# Results for crystals that contain hafnium: band gaps

Calculations with HSE06, run in Quantum ESPRESSO, provide the band gaps of the 9 crystals that contain hafnium below. The crystal structures come from an earlier relaxation with a different method, r2SCAN. The formula gives the mean atomic mass directly. It is not an outcome of the calculations.

| crystal | structure | mean atomic mass (u) | band gap (eV) |
|---|---|---|---|
| LiHf2AlO6 | P4/mmm | 49 | 1.0 |
| Ba2HfS4 | I4/mmm | 83 | 1.4 |
| HfTiSi2S8 | I-4m2 | 45 | 1.8 |
| LaHfNO2 | Pmma | 73 | 2.2 |
| HfTi3O8 | C2/m | 38 | 3.5 |
| BaHfAl2O6 | P4/mmm | 47 | 3.5 |
| Ba3HfTi2O9 | Amm2 | 55 | 4.0 |
| HfCdO3 | R-3 | 68 | 4.4 |
| ZrHf3O8 | C222 | 63 | 5.9 |

The band gap and the mean atomic mass show no clear relation in this table. No crystal here exceeds ZrHf3O8 in band gap (5.9 eV), and none falls below LiHf2AlO6 (1.0 eV).